Calculated extinction coefficient at 589 nm and band gap of crystals of three elements

Listed below are 8 crystals of three elements and their extinction coefficient at 589 nm and band gap, each computed in VASP 6.6.1 with TM.

```json
[
  {"crystal": "Ca4H7F (P-43m)", "extinction coefficient at 589 nm": 0.075, "band gap (eV)": 1.149},
  {"crystal": "ZrGeO3 (cubic perovskite)", "extinction coefficient at 589 nm": 0.270, "band gap (eV)": 1.360},
  {"crystal": "HfGeO3 (cubic perovskite)", "extinction coefficient at 589 nm": 0.263, "band gap (eV)": 1.455},
  {"crystal": "GeSnO3 (cubic perovskite)", "extinction coefficient at 589 nm": 0.000, "band gap (eV)": 1.750},
  {"crystal": "TiGeO3 (cubic perovskite)", "extinction coefficient at 589 nm": 0.049, "band gap (eV)": 1.990},
  {"crystal": "GeSiO3 (cubic perovskite)", "extinction coefficient at 589 nm": 0.000, "band gap (eV)": 2.401},
  {"crystal": "CaHF (half-Heusler)", "extinction coefficient at 589 nm": 0.000, "band gap (eV)": 4.605},
  {"crystal": "Ca4H3F5 (P-43m)", "extinction coefficient at 589 nm": 0.000, "band gap (eV)": 4.802}
]
```

An inverse relation between extinction coefficient at 589 nm and band gap is observed: a higher extinction coefficient at 589 nm mostly goes with a smaller band gap. Compare ZrGeO3 and Ca4H7F: the extinction coefficient at 589 nm is higher for ZrGeO3 (0.270 against 0.075), whereas the band gap of ZrGeO3 is larger (1.360 eV against 1.149 eV). This does not follow the tendency. No steady trend of the extinction coefficient at 589 nm is observed on going down the group in TiGeO3 0.049, ZrGeO3 0.270, HfGeO3 0.263.